Calculated band gaps of crystals that contain selenium

For 11 crystals that contain selenium, the band gaps were calculated with PBE, using FLEUR MaX-R8.1, and are summarised in the table. Relaxation of the structures had been carried out beforehand with PBEsol. The column of mean atomic mass is derived from the chemical formula alone.

| crystal | structure | mean atomic mass (u) | band gap (eV) |
|---|---|---|---|
| ZrAgTeSe | R3m | 101.42 | 0.000 |
| PtPb3TeSe3 | P4/mmm | 147.65 | 0.000 |
| LuSe | zinc blende | 126.97 | 0.000 |
| CaYScTe2Se2 | P2/m | 83.87 | 0.540 |
| GeSe2 | I-42d | 76.86 | 1.407 |
| Bi2SeO2 | I4/mmm | 105.79 | 0.531 |
| SbSe3 | P4/mmm | 89.67 | 0.000 |
| Zn3Cd2SeS4 | R3m | 62.82 | 0.853 |
| ZrHfSe4 | P2_1/m | 97.60 | 0.472 |
| Sn3Se2S | Immm | 91.02 | 0.000 |
| Na2Se | antifluorite | 41.65 | 2.098 |

A higher mean atomic mass mostly goes with a smaller band gap. An exception is seen for Bi2SeO2 and SbSe3: Bi2SeO2 has the higher mean atomic mass of the two (105.79 u against 89.67 u), yet its band gap is larger (0.531 eV against 0.000 eV).

Whether each of these crystals can actually be made is not established by such calculations, and some exist only on paper.